The table below lists the mean nearest-neighbour distance and surface energy of 14 films that contain yttrium, all calculated with MACE-MPA-0 in MACE.

```json
[
  {"crystal": "Y2ScGaN4(010)", "crystal structure": "Cm", "film": "8.1 Å", "mean nearest-neighbour distance (Å)": 2.096, "surface energy (J/m²)": 1.9},
  {"crystal": "LuYO3(11-20)", "crystal structure": "P3m1", "film": "5.5 Å", "mean nearest-neighbour distance (Å)": 2.133, "surface energy (J/m²)": 1.5},
  {"crystal": "YSc4N5(100)", "crystal structure": "C2/m", "film": "13.9 Å", "mean nearest-neighbour distance (Å)": 2.160, "surface energy (J/m²)": 2.6},
  {"crystal": "YScN2(010)", "crystal structure": "C2/m", "film": "8.3 Å", "mean nearest-neighbour distance (Å)": 2.200, "surface energy (J/m²)": 2.2},
  {"crystal": "La2LuYO6(11-20)", "crystal structure": "P3m1", "film": "7.6 Å", "mean nearest-neighbour distance (Å)": 2.227, "surface energy (J/m²)": 1.0},
  {"crystal": "Y2O3(0001)", "crystal structure": "P-3m1", "film": "17.7 Å", "mean nearest-neighbour distance (Å)": 2.292, "surface energy (J/m²)": 0.8},
  {"crystal": "YNi2Si2(100)", "crystal structure": "I4/mmm", "film": "7.9 Å", "mean nearest-neighbour distance (Å)": 2.410, "surface energy (J/m²)": 1.7},
  {"crystal": "Y3C2I(11-20)", "crystal structure": "P-3m1", "film": "5.6 Å", "mean nearest-neighbour distance (Å)": 2.508, "surface energy (J/m²)": 1.2},
  {"crystal": "YPd2Ge2(100)", "crystal structure": "I4/mmm", "film": "8.4 Å", "mean nearest-neighbour distance (Å)": 2.608, "surface energy (J/m²)": 1.2},
  {"crystal": "Y2AlSi2(100)", "crystal structure": "Immm", "film": "8.1 Å", "mean nearest-neighbour distance (Å)": 2.679, "surface energy (J/m²)": 1.3},
  {"crystal": "Y3Au2(100)", "crystal structure": "P4/mbm", "film": "8.0 Å", "mean nearest-neighbour distance (Å)": 2.914, "surface energy (J/m²)": 0.9},
  {"crystal": "YMgAg(10-10)", "crystal structure": "P-62m", "film": "19.6 Å", "mean nearest-neighbour distance (Å)": 2.937, "surface energy (J/m²)": 1.0},
  {"crystal": "Y2In(11-20)", "crystal structure": "P6_3/mmc", "film": "10.6 Å", "mean nearest-neighbour distance (Å)": 3.242, "surface energy (J/m²)": 1.0},
  {"crystal": "Th3Y(111)", "crystal structure": "Cu3Au type", "film": "11.5 Å", "mean nearest-neighbour distance (Å)": 3.507, "surface energy (J/m²)": 0.9}
]
```

As a general pattern, the mean nearest-neighbour distance tends to be smaller where the surface energy is higher. Some crystals may not follow it. Looking closely, Y2AlSi2(100) and La2LuYO6(11-20) do not fit the pattern. The surface energy is 1.3 J/m² for Y2AlSi2(100) and 1.0 J/m² for La2LuYO6(11-20), while the mean nearest-neighbour distance is 2.679 Å for Y2AlSi2(100) and 2.227 Å for La2LuYO6(11-20), so the mean nearest-neighbour distance of Y2AlSi2(100) is larger.